In this section we turn to 10 crystals with the hcp structure, whose lattice parameter a and basal-plane Drude plasma energy were calculated with PBEsol using the unnamed plane-wave code and are set out in the table below.

| crystal | a (Å) | basal-plane Drude plasma energy (eV) |
|---|---|---|
| Sn | 3.37 | 10.26 |
| Au | 2.86 | 8.83 |
| Pt | 2.73 | 8.30 |
| Rh | 2.69 | 7.93 |
| Li | 3.06 | 6.41 |
| Na | 3.71 | 6.04 |
| La | 3.65 | 5.15 |
| K | 4.61 | 4.24 |
| Ca | 3.85 | 2.85 |
| Ba | 4.34 | 2.56 |

- Of the crystals listed, K has the largest lattice parameter a, 4.61 Å, and Rh the smallest, at 2.69 Å.
- The lattice parameter a and the basal-plane Drude plasma energy tend to run in opposite directions: where the lattice parameter a is larger, the basal-plane Drude plasma energy is mostly lower.
- A departure from this tendency is seen for Sn and Rh. Of the two, Sn has the larger lattice parameter a, 3.37 Å compared with 2.69 Å, whereas its basal-plane Drude plasma energy, 10.26 eV, is higher than the 7.93 eV of Rh.